## Minimum direct gaps of crystals that contain aluminium

We calculated the minimum direct gaps of 16 crystals that contain aluminium with LDA, using CP2K. The results are shown in the table below. The atomic positions and cell shapes come from an earlier relaxation with PBE. Unlike the other columns, the mean atomic mass needs no calculation of this kind. We can work it out from the formula alone.

```
crystal          mean atomic mass (u)  minimum direct gap (eV)
Al2O3 (R-3c)                    20.39                      5.6
Al2O3 (Pbcn)                    20.39                      5.2
CsAlO2 (Fd-3m)                  47.97                      4.0
Al3GaO6 (Cm)                    24.67                      3.7
AlGaO3 (R32)                    28.94                      3.7
RbAlO2 (Fd-3m)                  36.11                      3.0
Al5InN6 (P31m)                  27.81                      3.0
Al5GaN6 (R32)                   24.06                      2.8
Al2GaN3 (P-3m1)                 27.62                      2.4
AlInO3 (R3c)                    37.96                      2.1
Al2CO (P-6m2)                   20.49                      1.7
Sc3AlInN5 (R3m)                 34.67                      1.5
Al2AsP (P-4m2)                  39.96                      1.5
Al4GaAs5 (R3m)                  55.23                      1.0
Al4GaSb5 (Cm)                   78.65                      0.8
Al2SbP (R3m)                    51.67                      0.2
```

Comparing any two crystals in the table, the one with the higher mean atomic mass will usually have the smaller minimum direct gap. This is a general pattern rather than a rule without exceptions. One exception is given by CsAlO2 and Al2CO, with values of mean atomic mass of 47.97 u and 20.49 u and values of minimum direct gap of 4.0 eV and 1.7 eV. Here the crystal with the higher mean atomic mass, CsAlO2, has the larger minimum direct gap.

The crystal with the largest minimum direct gap is Al2O3 (R-3c) (5.6 eV), and the one with the smallest minimum direct gap is Al2SbP (0.2 eV). Looking only at the mean atomic mass, we could hardly tell Al2O3 (Pbcn) (20.39 u) from Al2CO (20.49 u). Their minimum direct gap, however, is clearly different, with 5.2 eV for Al2O3 (Pbcn) and 1.7 eV for Al2CO. It helps to compare groups. Among the 8 crystals that contain oxygen, the minimum direct gap averages 3.6 eV, whereas the remaining crystals average 1.6 eV.